# Effective electron mass, minimum direct gap and effective hole mass of crystals of space group Imm2

The 6 crystals of space group Imm2 in the table are listed with their effective electron mass, minimum direct gap and effective hole mass. These were obtained from calculations with PBEsol in CP2K. The crystal structures had been relaxed with r2SCAN beforehand. The mean atomic mass is not a calculated result. It follows from the formula.

```
crystal    electron mass (mₑ)  mean atomic mass (u)  minimum direct gap (eV)  hole mass (mₑ)
Hf2SiGeO8               0.409                    49                    2.455           1.670
Ga5AsP3N                0.064                    53                    0.402           0.132
LuYSc2O6                0.554                    45                    3.314           1.072
Ti2SiGeO8               1.185                    27                    1.394           1.588
ZnSiO3                  0.328                    28                    2.470           0.958
LuYIn2O6                0.348                    59                    2.008           1.292
```

- A larger effective electron mass generally goes with a larger effective hole mass.
- Compare LuYSc2O6 with Hf2SiGeO8: the effective electron mass is 0.554 mₑ and 0.409 mₑ, so LuYSc2O6 has the larger effective electron mass. The effective hole mass of LuYSc2O6 (1.072 mₑ) is nevertheless smaller than that of Hf2SiGeO8 (1.670 mₑ).
- The 3 crystals that contain silicon have a mean effective hole mass of 1.405 mₑ. The others have a mean of 0.832 mₑ.